**Mean nearest-neighbour distance, ionisation energy, electron affinity and surface energy of films with (001) faces**

For 9 films with (001) faces, we worked out the mean nearest-neighbour distance, ionisation energy, electron affinity and surface energy. The method was PBE, and the program was CP2K 2026.2. The table shows the values.

| crystal | crystal structure | film | mean nearest-neighbour distance (Å) | ionisation energy (eV) | electron affinity (eV) | surface energy (J/m²) |
|---|---|---|---|---|---|---|
| GeSnO4(001) | P2/c | 5.1 Å | 1.81 | 8.431 | 5.80 | 0.79 |
| Al2Ge2O7(001) | C2/c | 13.7 Å | 1.76 | 7.853 | 4.68 | 1.16 |
| GeO2(001) | P4_2/mnm | 7.3 Å | 1.86 | 7.178 | 6.89 | 2.04 |
| HfO2(001) | I4_1/amd | 10.5 Å | 2.06 | 5.945 | 2.27 | 1.25 |
| PbCO3(001) | Pnma | 12.8 Å | 1.55 | 5.817 | 2.69 | 0.29 |
| RbF(001) | rock salt | 23.0 Å | 2.84 | 5.629 | 0.67 | 0.15 |
| Cs2CdF4(001) | I4/mmm | 7.4 Å | 2.52 | 5.394 | 1.45 | 0.11 |
| PbSe(001) | rock salt | 15.5 Å | 2.98 | 4.535 | 3.77 | 0.20 |
| Pb3Se2S(001) | Immm | 19.6 Å | 2.96 | 4.444 | 4.15 | 0.37 |

Of all the crystals, PbSe(001) has the largest mean nearest-neighbour distance (2.98 Å). PbCO3(001) has the smallest mean nearest-neighbour distance (1.55 Å). Crystals with a higher ionisation energy mostly have a smaller mean nearest-neighbour distance. This is a trend, not a strict rule. An exception is GeSnO4(001). Its ionisation energy is higher than that of PbCO3(001), at 8.431 eV against 5.817 eV. Its mean nearest-neighbour distance is larger, though, at 1.81 Å against 1.55 Å.